For 11 crystals of space group Im-3m that contain niobium we calculated the formation energy, density and lattice parameter a with MACE-MPA-0, using MACE. The results are collected in the table below.

| crystal | formation energy (eV/atom) | density (g/cm³) | a (Å) |
|---|---|---|---|
| Ba4Hf3NbO12 | -3.3716 | 7.7 | 8.39 |
| Ti3NbAl12 | -0.3645 | 3.7 | 7.93 |
| TiNb3Al12 | -0.3034 | 4.3 | 7.96 |
| NbMo7 | -0.0471 | 9.9 | 6.35 |
| Ti7Nb | 0.0751 | 5.2 | 6.49 |
| NbAg7 | 0.2879 | 9.5 | 6.67 |
| TaNb3Rh12 | -0.5444 | 11.8 | 7.82 |
| Ta3NbRh12 | -0.5890 | 13.0 | 7.81 |
| NbW7 | -0.0344 | 17.6 | 6.38 |
| NbIn7 | 0.1594 | 7.6 | 7.31 |
| Ba4HfNb3O12 | -3.0434 | 6.9 | 8.34 |

The lattice parameter a broadly decreases as the formation energy increases across the table. The comparison of TiNb3Al12 with Ta3NbRh12 runs counter to this trend. Although TiNb3Al12 has the higher formation energy of the two (-0.3034 eV/atom against -0.5890 eV/atom), its lattice parameter a is larger (7.96 Å against 7.81 Å). Of the crystals considered, Ba4Hf3NbO12 has the largest lattice parameter a, at 8.39 Å, whereas NbMo7, at 6.35 Å, has the smallest.